I ran PBE calculations in VASP for 7 films with (111) faces that contain palladium, and the table collects the resulting net spin moment per atom, density of states near the Fermi level and mean nearest-neighbour distance.

```
crystal         crystal structure                     film  net moment per atom (μB)  DOS within 0.2 eV of the Fermi level (states/eV per atom)  mean nearest-neighbour distance (Å)
FePd3(111)             Cu3Au type                    9.0 Å                      1.06                                                       0.89                                2.639
CoPd3(111)             Cu3Au type                    4.5 Å                      0.78                                                       1.52                                2.579
Fe3Pd(111)             Cu3Au type                    8.6 Å                      2.17                                                       1.24                                2.575
Ni3Pd(111)                      –   8 Å, Ni at the surface                      0.59                                                       1.81                                2.525
Fe5Ni9Pd6(111)                  –  10 Å, Pd at the surface                      1.11                                                       0.81                                2.481
Ni2Pd(111)                      –  12 Å, Pd at the surface                      0.48                                                       1.49                                2.477
CoPd(111)                       –   8 Å, Pd at the surface                      0.96                                                       0.92                                2.458
```

On the whole, the net spin moment per atom goes down as the density of states near the Fermi level goes up: where the density of states near the Fermi level is higher, the net spin moment per atom is usually smaller. An example that does not fit is Fe3Pd(111) against FePd3(111): 1.24 states/eV per atom against 0.89 states/eV per atom in density of states near the Fermi level, but 2.17 μB against 1.06 μB in net spin moment per atom, so the net spin moment per atom of Fe3Pd(111) is larger.